Calculations with PW91 in Quantum ESPRESSO 7.5 were carried out for 7 crystals of space group P-4m2, and the resulting band gap and density are collected in the table.

```
crystal,band gap (eV),density (g/cm³)
LuNbO4,1.822,8.20
YTaO4,2.458,7.95
Sb2AsN,0.000,5.50
Ga2AsP,0.773,4.59
Na2InAgP2,0.000,4.19
Al2SbP,0.647,3.42
AlBN2,3.102,3.33
```

In terms of density, LuNbO4 comes out on top with 8.20 g/cm³, and AlBN2 at the bottom with 3.33 g/cm³. No clear relation between density and band gap is seen in this table. Of the crystals listed, 3 contain phosphorus. Their mean density is 4.07 g/cm³, against 6.25 g/cm³ for the remainder. With PW91, a slight overestimate of the volume is usual, which makes the densities slightly too low.